## On the change in volume per atom, density of states near the Fermi level and distance to the site's neighbours of point defects in crystals that contain silicon

We calculated the change in volume per atom, density of states near the Fermi level and distance to the site's neighbours of 12 point defects in crystals that contain silicon with PBEsol, running VASP 6.6.1, and the values are set out in the table below.

| crystal | crystal structure | defect | change in volume (%) | DOS within 0.4 eV of the Fermi level (states/eV per atom) | mean distance to neighbours (Å) |
|---|---|---|---|---|---|
| Si4GeSn3 | P-43m | C-doped, cell of 32 atoms | -4.04 | 0.084 | 2.0003 |
| SiGe2Pb | R3m | Bi-doped, cell of 28 atoms | 0.78 | 0.205 | 2.7251 |
| SrAuSi3 | I4mm | Ag-doped, cell of 25 atoms | 0.24 | 0.270 | 2.5291 |
| PdPtSi2 | Pmc2_1 | 6.25% As, +2.4% biaxial strain in the (010) plane | 0.46 | 0.280 | 2.6800 |
| Mg14SiSb | P-6m2 | 2.38% Li | -0.46 | 0.385 | 3.1259 |
| NiSi | P2_13 | 25% Al | 10.98 | 0.393 | 2.5175 |
| Ta5Si3 | I4/mcm | 8.33% Sb | 1.91 | 0.396 | 2.6977 |
| Y2AlSi2 | Immm | 25% In | 1.83 | 0.420 | 2.7057 |
| NiPtSi | Imm2 | Pd-doped, +3% biaxial strain in the (110) plane, cell of 24 atoms | 1.16 | 0.423 | 2.6539 |
| Ni5Pt3Si4 | P3m1 | 25% Bi | 13.20 | 0.450 | 2.9903 |
| HfTiSiC | Pmn2_1 | 12.5% O | 3.46 | 0.463 | 2.3561 |
| Ti3TaSi4 | Pmmm | 8.33% Zr | 1.27 | 0.586 | 2.8243 |

In most cases, a crystal with a larger change in volume per atom than another also had a higher density of states near the Fermi level. One exception was NiSi with 25% Al: its change in volume per atom was larger than that of Ti3TaSi4 with 8.33% Zr (10.98 % against 1.27 %), yet its density of states near the Fermi level, 0.393 states/eV per atom, was lower than the 0.586 states/eV per atom of Ti3TaSi4 with 8.33% Zr. The highest density of states near the Fermi level in the table was that of Ti3TaSi4 with 8.33% Zr, 0.586 states/eV per atom, and the lowest was that of C-doped Si4GeSn3, 0.084 states/eV per atom.